For 14 films that contain iron we compute the surface energy and mean nearest-neighbour distance with CHGNet 0.3.0 in the chgnet package. The table gives the values.

```
crystal	crystal structure	film	surface energy (J/m²)	mean nearest-neighbour distance (Å)
Fe2C(001)	Pnnm	4.2 Å	1.933	1.900
FeCo3(11-20)	P-6m2	6.1 Å	1.720	2.418
Fe3CoB2(110)	Fmm2	5.4 Å	1.609	2.037
FeNiB2(010)	Amm2	5.8 Å	1.569	1.939
Fe3Mo(0001)	P6_3/mmc	6.1 Å	1.472	2.498
Fe3Ni(111)	Cu3Au type	4.1 Å	1.187	2.518
Fe2MoB4(001)	Immm	18.8 Å	1.101	1.938
FeGe(10-10)	P6/mmm	5.7 Å	1.101	2.390
Al2Fe3Si3(010)	P-1	11.8 Å	0.990	2.296
CeFeSi(100)	P4/nmm	6.0 Å	0.918	2.479
FePd3(111)	Cu3Au type	6.6 Å	0.892	2.668
FePd(110)	P4/mmm	7.6 Å	0.879	2.557
BaFe2As2(101)	I4/mmm	3.8 Å	0.614	2.590
FeSb(10-10)	NiAs type	13.7 Å	0.547	2.544
```

- The surface energy and the mean nearest-neighbour distance tend to run in opposite directions: where the surface energy is higher, the mean nearest-neighbour distance is usually smaller.
- A case that does not fit is the comparison of FeCo3(11-20) (surface energy 1.720 J/m², mean nearest-neighbour distance 2.418 Å) with Fe2MoB4(001) (surface energy 1.101 J/m², mean nearest-neighbour distance 1.938 Å), where the higher surface energy is accompanied by a larger mean nearest-neighbour distance.
- Fe3Mo(0001) and Al2Fe3Si3(010) contradict the tendency too. The surface energy is 1.472 J/m² for Fe3Mo(0001) and 0.990 J/m² for Al2Fe3Si3(010), so Fe3Mo(0001) has the higher surface energy, yet the mean nearest-neighbour distance of Fe3Mo(0001), at 2.498 Å, is larger than the value of 2.296 Å for Al2Fe3Si3(010).
- The surface energy spans from 0.547 J/m² for FeSb(10-10) to 1.933 J/m² for Fe2C(001).